Below are 12 crystals of space group R3m that contain sulfur, each with its elastic constant C11, shear modulus and elastic constant C12 as calculated with PET-OMAD-S+D3(BJ) in UPET.

| crystal | C11 (GPa) | shear modulus (GPa) | C12 (GPa) |
|---|---|---|---|
| Cd5Te2Se2S | 75.2 | 13.4 | 42 |
| Mg2Cd2TeS3 | 77.0 | 15.0 | 45 |
| Mg5TeS4 | 79.4 | 15.3 | 45 |
| As2Te2S | 88.5 | 21.6 | 47 |
| Sb2TeSeS | 68.7 | 21.7 | 19 |
| BiSb3S6 | 85.7 | 22.8 | 31 |
| Bi2TeSeS | 84.0 | 23.7 | 30 |
| BiSbTe2S | 86.0 | 23.8 | 29 |
| Zn4CdS5 | 115.2 | 28.6 | 61 |
| Zn7Se3S4 | 125.5 | 31.0 | 53 |
| Be3CdSe3S | 124.7 | 34.3 | 49 |
| Mo2TeSe2S | 189.1 | 44.0 | 56 |

- Cd5Te2Se2S marks the lower end of the shear modulus values with 13.4 GPa, and Mo2TeSe2S the upper end with 44.0 GPa.
- A higher elastic constant C11 tends to go with a higher shear modulus in this table.
- Counter to this tendency, the shear modulus of As2Te2S (21.6 GPa) is lower than that of Bi2TeSeS (23.7 GPa), even though the elastic constant C11 of As2Te2S is higher (88.5 GPa vs 84.0 GPa).

Whether each of these crystals can actually be made lies outside what such calculations show, and some exist only on paper.